### Lattice parameter c and density of crystals of space group P4_12_12 that contain oxygen

The table lists the lattice parameter c and density of 6 crystals of space group P4_12_12 that contain oxygen, calculated with PBEsol in GPAW.

\begin{tabular}{lrr}
\hline
crystal & c (Å) & density (g/cm³) \\
\hline
TiO2 & 8.351 & 1.8 \\
SiO2 & 6.976 & 2.3 \\
CO2 & 5.578 & 3.2 \\
GeO2 & 7.210 & 3.9 \\
SeO2 & 6.977 & 4.4 \\
TeO2 & 7.455 & 6.1 \\
\hline
\end{tabular}

No clear relation between the lattice parameter c and the density can be seen in this table.